Using the unnamed code with PBEsol, we computed the substitution energy, density of states near the Fermi level and distance to the site's neighbours of 12 magnesium-doped crystals. The table gives the values.

```
crystal,crystal structure,defect,substitution energy (eV),DOS within 0.4 eV of the Fermi level (states/eV per atom),mean distance to neighbours (Å)
Mn2Al,I4/mmm,"Mg-doped, cell of 27 atoms",2.5,0.86,2.5021
MoP,WC type,"Mg-doped, cell of 36 atoms",1.8,0.39,2.5140
Hf2Mn,Fd-3m,"Mg-doped, cell of 24 atoms",1.7,0.98,2.9219
Ti3Al5Co4,Pm,"Mg-doped, cell of 24 atoms",1.4,0.72,2.7106
Ac4LiHgGe2,R-3m,"Mg-doped, cell of 32 atoms",1.1,0.83,3.3880
Ga4In2Sb3P3,Pmm2,"Mg-doped, cell of 24 atoms",0.1,0.12,2.7137
InPd3,I4/mmm,"Mg-doped, cell of 32 atoms",0.1,0.62,2.7898
Pd5GeSn,P4/mmm,"Mg-doped, cell of 28 atoms",0.1,0.26,2.8069
Ni,fcc,"Mg-doped, cell of 27 atoms",0.0,1.47,2.4908
In2Ag9Sn,P2/m,"Mg-doped, cell of 24 atoms",-0.4,0.29,2.9531
InRh,CsCl type,"Mg-doped, cell of 32 atoms",-0.7,0.46,2.7725
KNi2Se2,I4/mmm,"Mg-doped, cell of 25 atoms",-1.2,0.95,2.5318
```

The substitution energy ranged from -1.2 eV for Mg-doped KNi2Se2 to 2.5 eV for Mg-doped Mn2Al. No clear trend linked the substitution energy to the distance to the site's neighbours in this set of crystals. Averaged over the 4 crystals that contain indium, the substitution energy was -0.2 eV. For the remaining crystals the mean was 0.9 eV.

Defect energies are for neutral defects, with atoms exchanged with the pure elements.